## Results for crystals of space group P2/m: density of states near the Fermi level, volume per atom, density and formation energy

For 10 crystals of space group P2/m, the table gives the density of states near the Fermi level, volume per atom, density and formation energy as calculated with LDA in SIESTA.

```
crystal     DOS within 0.2 eV of the Fermi level (states/eV per atom)  volume per atom (Å³)  density (g/cm³)  formation energy (eV/atom)
Co2Ag3Ru                                                        1.132                13.791            10.89                      0.4888
Co4NiCu2Ir                                                      1.326                10.855            11.74                      0.1555
CoNi2Pd                                                         1.357                11.184            10.49                      0.1046
FeNiPd2                                                         0.983                12.586            10.80                      0.0401
Ti3W                                                            1.407                15.685             8.67                     -0.0159
Cu3PtSn4                                                        0.324                18.474             9.67                     -0.1217
NbCrTe4                                                         0.524                24.831             7.30                     -0.2170
WMoS4                                                           0.311                16.597             6.80                     -0.8599
TaSnS4                                                          0.395                20.480             5.78                     -0.8903
NbMoS4                                                          0.489                17.586             4.99                     -1.0800
```

As a tendency, the density is higher in those crystals whose formation energy is higher. Co2Ag3Ru and Co4NiCu2Ir go against this tendency: Co2Ag3Ru has the higher formation energy of the two (0.4888 eV/atom against 0.1555 eV/atom), yet its density, 10.89 g/cm³, is lower than that of Co4NiCu2Ir, 11.74 g/cm³. No crystal here exceeds Co4NiCu2Ir in density, and none falls below NbMoS4. The mean density is 5.86 g/cm³ for the 3 crystals that contain sulfur and 9.94 g/cm³ for the others.